Crystals of space group P4/mmm: band gaps

Here we have 14 crystals of space group P4/mmm, and the table gives their band gaps as we calculate them with HSE06 in VASP. The structures we start from come out of an earlier relaxation with r2SCAN, not with the method used here. We don't compute the mean atomic mass. It follows directly from the chemical formula.

| crystal | band gap (eV) | mean atomic mass (u) |
|---|---|---|
| CaMg2AsN | 0.6 | 35.5 |
| ScGaN2 | 0.6 | 35.7 |
| KLaTi2O6 | 3.3 | 37.0 |
| MgTiIn2O6 | 0.0 | 39.8 |
| SrTi2SnO6 | 2.6 | 39.8 |
| BaGa2SnO6 | 0.0 | 49.1 |
| YAl2Ni | 0.0 | 50.4 |
| ZnCdO2 | 0.9 | 52.4 |
| Sr3HfSn2O9 | 3.6 | 54.9 |
| Ce3HfO8 | 3.5 | 60.6 |
| Ba2ScBiO6 | 0.4 | 62.5 |
| TaCrN2 | 0.0 | 65.2 |
| RbZn4As3 | 0.7 | 71.5 |
| LuPb2AsO6 | 1.2 | 76.0 |

Averaging the band gap over the 9 crystals that contain oxygen gives 1.7 eV. Over the remaining crystals it gives 0.4 eV. Mean atomic mass goes up and down with no clear relation to band gap in these crystals.